Calculations with r2SCAN in the unnamed plane-wave code give the change in volume per atom, density of states near the Fermi level and substitution energy of the 6 niobium-doped crystals that contain iridium listed in the table below.

```json
[
  {"crystal": "Ir", "crystal structure": "fcc", "defect": "Nb-doped, cell of 36 atoms", "change in volume (%)": 0.5, "DOS within 0.4 eV of the Fermi level (states/eV per atom)": 0.88, "substitution energy (eV)": -2.211},
  {"crystal": "IrWO5", "crystal structure": "Amm2", "defect": "Nb-doped, cell of 28 atoms", "change in volume (%)": 0.7, "DOS within 0.4 eV of the Fermi level (states/eV per atom)": 0.24, "substitution energy (eV)": -2.035},
  {"crystal": "VIr3", "crystal structure": "Cu3Au type", "defect": "Nb-doped, cell of 32 atoms", "change in volume (%)": 1.0, "DOS within 0.4 eV of the Fermi level (states/eV per atom)": 0.55, "substitution energy (eV)": -0.406},
  {"crystal": "VIr", "crystal structure": "P4/mmm", "defect": "Nb-doped, cell of 32 atoms", "change in volume (%)": 1.2, "DOS within 0.4 eV of the Fermi level (states/eV per atom)": 0.99, "substitution energy (eV)": 0.030},
  {"crystal": "TaAl4Ir5", "crystal structure": "P4/mmm", "defect": "Nb-doped, cell of 40 atoms", "change in volume (%)": 0.0, "DOS within 0.4 eV of the Fermi level (states/eV per atom)": 0.19, "substitution energy (eV)": 0.031},
  {"crystal": "Ti3In3Ir2", "crystal structure": "P-62m", "defect": "Nb-doped, cell of 24 atoms", "change in volume (%)": 0.4, "DOS within 0.4 eV of the Fermi level (states/eV per atom)": 0.47, "substitution energy (eV)": 0.885}
]
```

On the whole, the change in volume per atom is larger where the density of states near the Fermi level is higher. This is a tendency, not a strict law. One departure from the rule is found in Nb-doped Ir, whose density of states near the Fermi level of 0.88 states/eV per atom is higher than the 0.24 states/eV per atom of Nb-doped IrWO5, while its change in volume per atom of 0.5 % is smaller than the 0.7 % of Nb-doped IrWO5.

All defects considered here are neutral. Their energies refer to exchange of atoms with the pure elements.